## Table of density and mean nearest-neighbour distance for crystals that contain potassium

For 8 crystals that contain potassium, the density and mean nearest-neighbour distance were calculated with PET-OMat-S. The program used was UPET. The table below shows the results. Unlike the other columns, the mean atomic mass is fixed by the formula and needs no calculation.

| crystal | structure | density (g/cm³) | mean nearest-neighbour distance (Å) | mean atomic mass (u) |
|---|---|---|---|---|
| KBi2 | cubic Laves | 6.87 | 3.5879 | 152.35 |
| K2Te | antifluorite | 2.45 | 3.5660 | 68.60 |
| Cs2KAsI6 | Fm-3m | 3.82 | 3.2472 | 114.12 |
| K5Br2N | P4/mmm | 2.20 | 3.1649 | 46.16 |
| K2NaSbCl6 | Fm-3m | 2.31 | 2.8914 | 43.56 |
| K2AuSbCl6 | Fm-3m | 3.32 | 2.8853 | 60.96 |
| KGdIr2S6 | P4/mmm | 6.30 | 2.5147 | 77.31 |
| KAs2HO6 | P2_1/c | 3.34 | 1.6995 | 28.59 |

As a rule of thumb for this table, the higher the mean atomic mass, the higher the density. Not every pair of crystals follows it. Compare K2Te and KAs2HO6. K2Te has the higher mean atomic mass, 68.60 u against 28.59 u. Its density, however, is lower: 2.45 g/cm³ against 3.34 g/cm³. K2Te is less dense than KAs2HO6 even though its atoms are heavier. The reason is that its atoms take up more room: the volume per atom is 46.544 Å³ for K2Te and 14.218 Å³ for KAs2HO6. Density is the mean atomic mass divided by the volume per atom, so the larger volume outweighs the heavier atoms. Among these crystals, the density ranges from 2.20 g/cm³ for K5Br2N to 6.87 g/cm³ for KBi2.